## Results for crystals that contain oxygen: band gaps

The table below lists the band gaps of 13 crystals that contain oxygen, as calculated with G0W0@HSE06 in VASP. Before these calculations, the crystal structures had been relaxed with a different method, HSE06. The mean atomic mass listed here is derived from the formula, not computed by the workflow.

| crystal | structure | mean atomic mass (u) | band gap (eV) |
|---|---|---|---|
| Bi2O3 | P-3m1 | 93.2 | 2.0 |
| YCuSO | P4/nmm | 50.1 | 2.6 |
| Ba2HfTiO6 | P4/mmm | 59.7 | 3.4 |
| Li8SnPbO8 | Amm2 | 28.3 | 4.7 |
| BaZrO3 | cubic perovskite | 55.3 | 5.2 |
| La2MgTiO6 | R-3 | 44.6 | 5.8 |
| NbAlO4 | C2/m | 30.6 | 6.2 |
| Li8ZrSnO8 | Amm2 | 21.9 | 6.3 |
| Y2ScAlO6 | C2/m | 34.6 | 6.5 |
| Li8SiSnO8 | Amm2 | 18.4 | 6.9 |
| TiSiO4 | F-43m | 23.3 | 7.9 |
| TiSi3O8 | P3m1 | 21.7 | 7.9 |
| Al2O3 | R-3c | 20.4 | 9.7 |

Across the table, crystals with a larger band gap mostly have a lower mean atomic mass, although the link is not strict. Not every pair fits the tendency. The band gap of La2MgTiO6 (5.8 eV) is larger than that of Li8SnPbO8 (4.7 eV), but the mean atomic mass of La2MgTiO6, 44.6 u, is higher than the 28.3 u found for Li8SnPbO8. Of the crystals in the table, Al2O3 has the largest band gap, at 9.7 eV, and Bi2O3 the smallest band gap, at 2.0 eV.